Volume per atom, formation energy and net spin moment per atom of crystals of space group I4/mmm

This table records the volume per atom, formation energy and net spin moment per atom obtained for 12 crystals of space group I4/mmm. All values were calculated with PBE in VASP 6.6.1. Densities calculated with PBE are usually slightly too low because the volumes are usually slightly larger than measured.

```
crystal    volume per atom (Å³)  formation energy (eV/atom)  net moment per atom (μB)
CaMn2Ga2                  18.42                      -0.127                     1.096
Ta4Cr4Si7                 13.79                      -0.431                     0.000
Fe2CoNi                   11.33                      -0.009                     1.837
Ta4Mn4Si7                 13.46                      -0.516                     0.292
MnZn4Be8                  10.56                       0.129                     0.194
Zr3Co4Ge6                 15.67                      -0.522                     0.000
Ni3Pt2                    12.93                      -0.014                     0.502
In2Co                     19.19                       0.202                     0.246
Ta4Ni4Si7                 13.25                      -0.561                     0.000
ScGa8Ni4                  14.31                      -0.397                     0.000
Nb4VN5                    10.47                      -0.994                     0.126
Fe2Co3Pt2                 12.74                      -0.044                     1.617
```

The calculated volume per atom was largest for In2Co (19.19 Å³) and smallest for Nb4VN5 (10.47 Å³). The volume per atom showed no clear dependence on net spin moment per atom across the table.